### Calculated bulk modulus, Young's modulus and band gap for crystals that contain selenium

Here are 11 crystals that contain selenium, each with its bulk modulus, Young's modulus and band gap as calculated by r2SCAN+D3(BJ). The calculations were run in the unnamed plane-wave code.

| crystal | structure | bulk modulus (GPa) | Young's modulus (GPa) | band gap (eV) |
|---|---|---|---|---|
| PH2SeC8F3 | P-1 | 13 | 17 | 1.51 |
| ScSiSe3 | P-31m | 31 | 49 | 1.39 |
| Ga4Se3S | P3m1 | 32 | 50 | 1.59 |
| SiSe2 | CdI2 type | 41 | 69 | 0.73 |
| WMoSe3S | P3m1 | 55 | 95 | 0.78 |
| WMoSe2S2 | P3m1 | 57 | 99 | 0.96 |
| Zn3Hg3TeSe3S2 | P31m | 59 | 54 | 0.43 |
| NiSe2 | P6_3mc | 60 | 60 | 0.00 |
| ZnHgSeS | R3m | 62 | 54 | 0.26 |
| PdTeSe | P3m1 | 67 | 55 | 0.00 |
| ZrSe2 | Pca2_1 | 81 | 97 | 0.88 |

On the whole, the bulk modulus and the band gap move in opposite directions: where the bulk modulus is higher, the band gap is usually smaller. One exception is ZrSe2. Its bulk modulus of 81 GPa is higher than the 59 GPa of Zn3Hg3TeSe3S2, but its band gap, at 0.88 eV, is larger than that of Zn3Hg3TeSe3S2, at 0.43 eV.

One limitation applies throughout: calculations like these do not establish that each crystal can be made, and some are purely hypothetical.